Point defects in crystals that contain oxygen compared by change in volume per atom and distance to the site's neighbours

The table lists change in volume per atom and distance to the site's neighbours for 15 point defects in crystals that contain oxygen. All values were calculated with PBEsol in VASP 6.6.1.

```
crystal   crystal structure                      defect  change in volume (%)  mean distance to neighbours (Å)
TaBO4              I4_1/amd  Mo-doped, cell of 36 atoms                  -0.1                             2.05
CdO             zinc blende                       25% Y                   3.2                             2.15
AgO                P4_2/mmc                     12.5% N                  -1.1                             2.08
Sn2TiO4            P4_2/mbc  Ga-doped, cell of 28 atoms                  -1.7                             2.01
TaWO4                  Cmmm                      25% Br                  19.9                             2.60
LaYNb2O8                 C2                     6.25% H                  -0.4                             1.90
MgAl2O4                Cmcm  As-doped, cell of 70 atoms                   1.8                             2.10
MgZn3O4                Pmm2                     6.25% N                   0.4                             1.98
Ga3InO6                  R3                    8.33% Zn                   0.2                             2.07
Al3GaO6                  R3   N-doped, cell of 40 atoms                   0.6                             1.98
SrTiO3     cubic perovskite  Fe-doped, cell of 40 atoms                  -0.9                             1.92
Sr3Ti2O7             I4/mmm  Fe-doped, cell of 24 atoms                  -2.3                             1.89
In2O3                  R-3c                      25% Ce                   6.9                             2.36
LiTaO3                  R3c                     8.33% N                   1.2                             2.14
Bi2SeO2              I4/mmm                      10% Pb                   0.5                             2.43
```

Of all the crystals here, TaWO4 with 25% Br has the largest distance to the site's neighbours. Its value is 2.60 Å. The smallest distance to the site's neighbours is that of Fe-doped Sr3Ti2O7, 1.89 Å. As a rule, a larger change in volume per atom goes with a larger distance to the site's neighbours. Some crystals may not follow it. MgZn3O4 with 6.25% N goes against this. Its change in volume per atom is larger than that of AgO with 12.5% N, 0.4 % against -1.1 %. Yet its distance to the site's neighbours is smaller: 1.98 Å against 2.08 Å. LaYNb2O8 with 6.25% H and Ga-doped Sn2TiO4 also break the pattern. LaYNb2O8 with 6.25% H has the larger change in volume per atom, -0.4 % against -1.7 %. Yet its distance to the site's neighbours is smaller: 1.90 Å against 2.01 Å. A mean distance to the site's neighbours of 1.94 Å holds for the 3 crystals that contain titanium. The remaining crystals average 2.15 Å.